Crystals of space group F222 compared by formation energy and longitudinal speed of sound

We calculated the formation energy and longitudinal speed of sound of 18 crystals of space group F222 with PET-OMat-S, using UPET 0.3.1, and list them in the table.

```
crystal,formation energy (eV/atom),longitudinal speed of sound (km/s)
TiNbSi4,-0.554,8.03
ZnCdAs4,-0.063,3.43
VSiGe,-0.284,7.08
TiWSi4,-0.450,7.10
TiVSi4,-0.517,8.55
TiWSi2Ge2,-0.273,6.25
HfTiSi4,-0.484,6.45
ZnCdSb4,0.016,2.92
TiTaSi2Ge2,-0.400,6.02
TiTaSi4,-0.517,6.94
ScVSi4,-0.352,7.73
TiVGe4,-0.298,5.82
Mg2ZnCd2Ni,-0.119,3.87
TiNbGe4,-0.391,5.69
HfTiSi2Ge2,-0.429,5.66
ZnCdBi4,0.123,2.12
HfSiGe,-0.443,5.11
ZnCdP4,-0.143,4.66
```

Among these crystals, TiNbSi4 has the lowest formation energy, -0.554 eV/atom, and ZnCdBi4 the highest, 0.123 eV/atom. On the whole, the formation energy is lower where the longitudinal speed of sound is higher, although the rule is not strict. Not every pair fits, however. Compared with HfSiGe, VSiGe has the higher longitudinal speed of sound, 7.08 km/s against 5.11 km/s, and still its formation energy of -0.284 eV/atom is higher than the -0.443 eV/atom of HfSiGe. The series TiVSi4 -0.517 eV/atom, TiNbSi4 -0.554 eV/atom, TiTaSi4 -0.517 eV/atom changes only one element, each time for the next one down the group, but the formation energy goes up at some steps and down at others.